The table lists distance to the site's neighbours and change in volume per atom for 10 point defects in crystals that contain phosphorus. All values were calculated with SevenNet-0 in SevenNet 0.13.0.

```
crystal    crystal structure                      defect  mean distance to neighbours (Å)  change in volume (%)
FePO4                 P2_1/c  Co-doped, cell of 24 atoms                           1.9675                  -0.3
ZnSiP2                   R3m   O-doped, cell of 28 atoms                           2.1385                  -2.9
RuP2                    Pnnm  Co-doped, cell of 24 atoms                           2.2587                  -1.5
AlGa3P4                  R3m  Si-doped, cell of 32 atoms                           2.3293                  -0.8
Ga7AsP6                 Imm2  Ge-doped, cell of 28 atoms                           2.4126                   0.1
GaIn2As2P               P3m1  Hg-doped, cell of 24 atoms                           2.6361                   1.6
AlInP2                   R3m                    3.12% Te                           2.6906                   0.9
Mo2As3P                   Cm  Sn-doped, cell of 36 atoms                           2.7775                   1.4
Th3YP8                    Pm  Cl-doped, cell of 24 atoms                           3.1655                   2.3
Na3P                P6_3/mmc  Sn-doped, cell of 24 atoms                           3.2042                   5.0
```

Where the distance to the site's neighbours is larger, the change in volume per atom is mostly larger as well. One exception is Co-doped RuP2 against Co-doped FePO4. Co-doped RuP2 has the larger distance to the site's neighbours (2.2587 Å against 1.9675 Å), but its change in volume per atom is smaller: -1.5 % against -0.3 %. At 5.0 %, the change in volume per atom of Sn-doped Na3P is the largest here. The change in volume per atom of O-doped ZnSiP2, -2.9 %, is the smallest.